# Density and mean nearest-neighbour distance of crystals that contain zirconium: calculated values

For 10 crystals that contain zirconium, the density and mean nearest-neighbour distance were computed with PBEsol in VASP, and the results appear in the table.

| crystal | density (g/cm³) | mean nearest-neighbour distance (Å) |
|---|---|---|
| ZrAg2 (I4/mmm) | 9.29 | 2.8663 |
| ZrAgGe2 (P4/nmm) | 8.15 | 2.7410 |
| ZrHf5S2 (C2) | 10.73 | 2.4262 |
| Zr2NbGe2C (I-4m2) | 5.47 | 2.3221 |
| Zr7C3N4 (R-3m) | 7.08 | 2.2853 |
| ZrTaC2 (Pmm2) | 10.46 | 2.2495 |
| ZrHfO4 (P-4m2) | 8.44 | 2.0670 |
| ZrTi7N4 (Cm) | 5.33 | 2.0659 |
| ZrTi3O8 (Amm2) | 4.66 | 1.8853 |
| Zr2Si3GeO12 (P2) | 3.25 | 1.6854 |

Broadly, the crystals with the higher densities were also those with the larger mean nearest-neighbour distances. The tendency did not hold for ZrTaC2 and ZrAgGe2. Although ZrTaC2 had the higher density, 10.46 g/cm³ against 8.15 g/cm³, its mean nearest-neighbour distance was smaller (2.2495 Å against 2.7410 Å). Among these crystals, ZrHf5S2 had the highest density, at 10.73 g/cm³, and Zr2Si3GeO12 the lowest, at 3.25 g/cm³.